The table below lists the ionisation energy and band gap of 12 films with (11-20) faces, all calculated with revPBE in GPAW 26.7.0. For the record, PBEsol was used to relax the crystal structures before these values were calculated.

| crystal | crystal structure | film | ionisation energy (eV) | band gap (eV) |
|---|---|---|---|---|
| In3Sb2As(11-20) | P3m1 | 4.5 Å | 4.6 | 1.3 |
| Ga2SbAs(11-20) | R3m | 4.2 Å | 4.8 | 1.4 |
| Ga2AsP(11-20) | P3m1 | 3.9 Å | 5.4 | 2.0 |
| MgZnHgS3(11-20) | P3m1 | 6.0 Å | 5.8 | 2.1 |
| Si2GeSn(11-20) | R3m | 4.1 Å, H-capped | 4.9 | 2.1 |
| ZnHgSe2(11-20) | P3m1 | 4.1 Å | 5.6 | 2.3 |
| CdZnS2(11-20) | P3m1 | 7.9 Å | 6.1 | 2.3 |
| MgZnO2(11-20) | P3m1 | 6.5 Å | 5.7 | 2.3 |
| MgZn2CdS4(11-20) | P3m1 | 9.8 Å | 5.9 | 2.5 |
| AlN(11-20) | wurtzite | 6.2 Å | 5.7 | 2.9 |
| Zn4SeS3(11-20) | P3m1 | 3.8 Å | 6.0 | 3.3 |
| BN(11-20) | wurtzite | 5.1 Å | 6.4 | 4.0 |

Crystals with a larger band gap tend to have a higher ionisation energy as well, though there are exceptions. Exceptions exist. Take AlN(11-20): its band gap, 2.9 eV, is larger than that of CdZnS2(11-20), 2.3 eV. Yet its ionisation energy, 5.7 eV, is lower than that of CdZnS2(11-20), 6.1 eV. Likewise, the band gap of ZnHgSe2(11-20) (2.3 eV) is larger than that of MgZnHgS3(11-20) (2.1 eV), yet the ionisation energy of ZnHgSe2(11-20) is lower, at 5.6 eV against 5.8 eV. A mean band gap of 1.6 eV applies to the 3 crystals that contain arsenic, against 2.6 eV for all other entries.